**Calculated band gap, density and mean nearest-neighbour distance for crystals of space group I-4**

We calculate the band gap, density and mean nearest-neighbour distance of 9 crystals of space group I-4 with SG4, using VASP, and collect the results below. The mean atomic mass column reflects the formula of each crystal, not a computed value.

| crystal | band gap (eV) | density (g/cm³) | mean atomic mass (u) | mean nearest-neighbour distance (Å) |
|---|---|---|---|---|
| CdCu2GeTe4 | 0.00 | 6.11 | 102.8 | 2.5796 |
| TlCu2BSe4 | 0.00 | 6.65 | 82.3 | 2.2339 |
| ZnCu2GeTe4 | 0.00 | 6.07 | 96.9 | 2.5537 |
| CdCu2GeSe4 | 0.00 | 5.74 | 78.5 | 2.4156 |
| MgGa2SiAs4 | 0.50 | 4.45 | 61.4 | 2.4171 |
| InCu2BSe4 | 0.61 | 5.88 | 71.1 | 2.2230 |
| Cd2GeSnP4 | 0.69 | 4.78 | 67.5 | 2.4060 |
| ZrZnCuAgSe4 | 0.86 | 5.60 | 80.5 | 2.4411 |
| NaAl2AgTe4 | 1.47 | 4.56 | 86.9 | 2.6846 |

Crystals that contain copper, 6 in all, average 0.24 eV in band gap, against 0.89 eV for the remainder. The density and the band gap mostly move in opposite directions across the table. Compare ZrZnCuAgSe4 and MgGa2SiAs4. The density of ZrZnCuAgSe4 is higher, 5.60 g/cm³ against 4.45 g/cm³, yet its band gap of 0.86 eV is larger than the 0.50 eV of MgGa2SiAs4.